**Calculated band gaps across crystals of space group Cm**

Calculations with HSE06 in the unnamed code supply the band gaps of 10 crystals of space group Cm, which the following table sets side by side. A prior relaxation with r2SCAN fixes the crystal structures used here. One column, the mean atomic mass, stands apart: the formula determines it, not the calculations. Such calculations cannot tell whether all of these crystals can be made. A few of them exist only on paper.

| crystal | band gap (eV) | mean atomic mass (u) |
|---|---|---|
| Al2SiGeO7 | 5.71 | 24.2 |
| In2SiGeO7 | 4.27 | 40.2 |
| Cu2GeS3 | 0.00 | 49.3 |
| AlInBAs3 | 1.02 | 62.9 |
| Ga2SiGeO7 | 4.75 | 32.0 |
| GaAlP2 | 1.37 | 39.7 |
| Al7Sb4As3 | 1.50 | 64.3 |
| AlIn7N8 | 1.11 | 58.9 |
| CuCNO | 3.94 | 26.4 |
| Al2InB3Sb6 | 0.00 | 77.6 |

The band gap drops steadily down the group, as the series Al2SiGeO7 5.71 eV, Ga2SiGeO7 4.75 eV, In2SiGeO7 4.27 eV shows. The table shows an opposing tendency: a higher mean atomic mass usually goes with a smaller band gap. The trend does not hold for Al7Sb4As3 and Cu2GeS3. The mean atomic mass of Al7Sb4As3 (64.3 u) exceeds that of Cu2GeS3 (49.3 u), while the band gap of Al7Sb4As3 (1.50 eV) is larger than the 0.00 eV of Cu2GeS3. In2SiGeO7 and GaAlP2 have nearly the same mean atomic mass, 40.2 u and 39.7 u, but clearly different band gaps, 4.27 eV and 1.37 eV. The mean band gap reaches 4.67 eV in the 4 crystals that contain oxygen and 0.83 eV in the remaining crystals.